## Density and volume per atom of crystals of space group P6/mmm

For 19 crystals of space group P6/mmm, we calculate the density and volume per atom with PBE, running the calculations in VASP 6.6.1, and collect the results in the table below. Unlike the other columns, the mean atomic mass needs no calculation beyond the formula itself.

<table>
<tr><th>crystal</th><th>mean atomic mass (u)</th><th>density (g/cm³)</th><th>volume per atom (Å³)</th></tr>
<tr><td>YTl4P</td><td>156</td><td>8.89</td><td>29.2</td></tr>
<tr><td>Ta5Si</td><td>155</td><td>14.59</td><td>17.7</td></tr>
<tr><td>InSbTe3</td><td>124</td><td>5.08</td><td>40.5</td></tr>
<tr><td>InSb2</td><td>119</td><td>6.90</td><td>28.8</td></tr>
<tr><td>In4Ru</td><td>112</td><td>7.72</td><td>24.1</td></tr>
<tr><td>Cd2As</td><td>100</td><td>7.34</td><td>22.6</td></tr>
<tr><td>AlIn2As2P</td><td>73</td><td>3.21</td><td>37.8</td></tr>
<tr><td>Ni2Ge</td><td>63</td><td>8.45</td><td>12.4</td></tr>
<tr><td>AlAs2</td><td>59</td><td>5.06</td><td>19.3</td></tr>
<tr><td>Be3Tl</td><td>58</td><td>6.74</td><td>14.3</td></tr>
<tr><td>Y2SiF2</td><td>49</td><td>2.74</td><td>29.5</td></tr>
<tr><td>MgZr2O2</td><td>48</td><td>4.05</td><td>19.6</td></tr>
<tr><td>Ba2B5</td><td>47</td><td>4.26</td><td>18.3</td></tr>
<tr><td>Ti2B</td><td>36</td><td>4.17</td><td>14.1</td></tr>
<tr><td>SrAl2O2</td><td>35</td><td>3.58</td><td>16.1</td></tr>
<tr><td>MoH2</td><td>33</td><td>7.87</td><td>6.9</td></tr>
<tr><td>EuH4</td><td>31</td><td>3.50</td><td>14.8</td></tr>
<tr><td>BSi2N</td><td>20</td><td>2.46</td><td>13.7</td></tr>
<tr><td>Li4Si</td><td>11</td><td>1.00</td><td>18.5</td></tr>
</table>

Where the mean atomic mass is higher, the density tends to be higher too. Compare AlIn2As2P with MoH2. The mean atomic mass is higher for AlIn2As2P, 73 u against 33 u, and still the density of AlIn2As2P is lower: 3.21 g/cm³ against 7.87 g/cm³.

Why is AlIn2As2P less dense than MoH2 when its atoms are heavier? Its volume per atom of 37.8 Å³ exceeds the 6.9 Å³ of MoH2, and since density is mean atomic mass divided by volume per atom, this accounts for it. No crystal here has a density above that of Ta5Si, 14.59 g/cm³, and none falls below that of Li4Si, 1.00 g/cm³. YTl4P and Ta5Si have nearly the same mean atomic mass, 156 u and 155 u, but clearly different densities, 8.89 g/cm³ and 14.59 g/cm³.